Point defects in crystals that contain hafnium: distance to the site's neighbours, change in volume per atom and density of states near the Fermi level

Below are the distance to the site's neighbours, change in volume per atom and density of states near the Fermi level of 10 point defects in crystals that contain hafnium, all calculated in the unnamed code at the r2SCAN+SOC level.

| crystal | crystal structure | defect | mean distance to neighbours (Å) | change in volume (%) | DOS within 0.4 eV of the Fermi level (states/eV per atom) |
|---|---|---|---|---|---|
| HfWN2 | P-6m2 | 25% Zr | 2.3586 | 0.5 | 0.14 |
| HfN | rock salt | As-doped, cell of 54 atoms | 2.4697 | 2.5 | 0.29 |
| HfC | rock salt | Br-doped, cell of 32 atoms | 2.5489 | 3.7 | 0.19 |
| Hf4Co7Ge6 | Im-3m | 14.3% Ni | 2.5076 | 0.9 | 0.55 |
| ZrHf3 | Pmm2 | 25% Nb | 3.1307 | −1.5 | 0.91 |
| HfB2 | P6/mmm | Zr-doped, cell of 24 atoms | 2.5233 | 0.5 | 0.09 |
| Hf2Ti5N7 | C2/m | Sn-doped, cell of 28 atoms | 2.1874 | 2.4 | 0.37 |
| HfNi2Si2 | I4/mmm | W-doped, cell of 45 atoms | 2.9302 | −1.0 | 0.50 |
| HfSi | Pnma | 25% Nb | 2.7003 | −2.4 | 0.34 |
| HfTiSiC | Pm | Ga-doped, cell of 32 atoms | 2.6092 | 0.4 | 0.39 |

The change in volume per atom ranges from −2.4 % for HfSi with 25% Nb to 3.7 % for Br-doped HfC. In most pairs of crystals, the one with the larger change in volume per atom has the smaller distance to the site's neighbours.

Br-doped HfC goes against this: its change in volume per atom is larger than that of HfWN2 with 25% Zr (3.7 % against 0.5 %), yet its distance to the site's neighbours is larger (2.5489 Å against 2.3586 Å). Averaged over the 3 crystals that contain silicon, the change in volume per atom is −1.0 %, against 1.3 % for the remainder.